A survey of crystals that contain selenium: computed density and volume per atom

Gathered in the table are 10 crystals that contain selenium, together with their density and volume per atom as calculated with MACE using MACE-MPA-0. The column of mean atomic masses derives from the formulas and not from the calculations.

```
crystal        structure  density (g/cm³)  volume per atom (Å³)  mean atomic mass (u)
LaCuSe2             R-3m             4.35                  34.4                 90.10
CaZn3Se4            Amm2             4.11                  27.9                 69.01
Ga2Ag2TeSe3           C2             5.49                  27.2                 89.96
Ga2CuAgSe4           I-4             5.37                  24.2                 78.34
Cu2GeSe3              Cc             5.44                  22.2                 72.77
NaBiP2Se6           P2_1             4.69                  27.2                 76.77
Ba4Zn3CdSe4O4         Pm             5.41                  23.7                 77.36
Zr2HfPb3Se9         P3m1             6.19                  30.3                112.89
Mg5HgSe2S4          P3m1             3.35                  25.2                 50.69
Bi4Se4ICl3            Pm             5.83                  32.9                115.42
```

On the whole, the density and the mean atomic mass rise together: where the density is higher, the mean atomic mass is usually higher too. One departure from the trend concerns Cu2GeSe3 and LaCuSe2. Although the density of Cu2GeSe3 is higher, at 5.44 g/cm³ compared with 4.35 g/cm³, its mean atomic mass is lower, 72.77 u against 90.10 u. The heavier atoms of LaCuSe2 are more than offset by the larger space each occupies, 34.4 Å³ compared with 22.2 Å³ for Cu2GeSe3, and this is why LaCuSe2 is the less dense of the two. At one end of the range of densities stands Zr2HfPb3Se9 with 6.19 g/cm³, at the other Mg5HgSe2S4 with 3.35 g/cm³.